### Surface energy and mean nearest-neighbour distance computed for films with (0001) faces

The table lists 15 films with (0001) faces with their surface energy and mean nearest-neighbour distance. Every value comes from my PET-OMat-S calculations in UPET.

```
crystal         crystal structure    film  surface energy (J/m²)  mean nearest-neighbour distance (Å)
TiNiO3(0001)                  R-3  13.6 Å                  1.760                                1.882
MnNiO3(0001)                  R-3   4.6 Å                  0.873                                1.894
AlN(0001)                P6_3/mmc  14.6 Å                  0.750                                1.914
In2O3(0001)                  R-3c   7.4 Å                  0.992                                2.089
Sr3AlN3(0001)              P6_3/m  13.3 Å                  0.479                                2.165
Lu2S3(0001)                  R-3c   6.0 Å                  0.878                                2.513
WSi2(0001)                 P6_222  11.0 Å                  1.616                                2.518
CrW4(0001)                   R-3m   9.0 Å                  3.712                                2.579
Zn(0001)                      hcp  14.8 Å                  0.400                                2.711
Al(0001)                 P6_3/mmc  16.6 Å                  0.727                                2.840
Ge(0001)                      hcp  10.0 Å                  0.310                                2.858
Pt2Bi3Sb(0001)                R-3   7.9 Å                  0.359                                2.861
Te(0001)                   P3_121  11.9 Å                  0.327                                3.092
MgCd3(0001)              P6_3/mmc  10.1 Å                  0.355                                3.104
Mg(0001)                      hcp  12.8 Å                  0.511                                3.165
```

I see a general trend: a higher surface energy usually comes with a smaller mean nearest-neighbour distance. I'd point out CrW4(0001) and MnNiO3(0001) as a counterexample. CrW4(0001) has a surface energy of 3.712 J/m² and MnNiO3(0001) one of 0.873 J/m², while their mean nearest-neighbour distances are 2.579 Å and 1.894 Å, so the mean nearest-neighbour distance of CrW4(0001) is larger. I find almost equal surface energies for MnNiO3(0001) and Lu2S3(0001), 0.873 J/m² and 0.878 J/m², yet the mean nearest-neighbour distance is 1.894 Å for one and 2.513 Å for the other.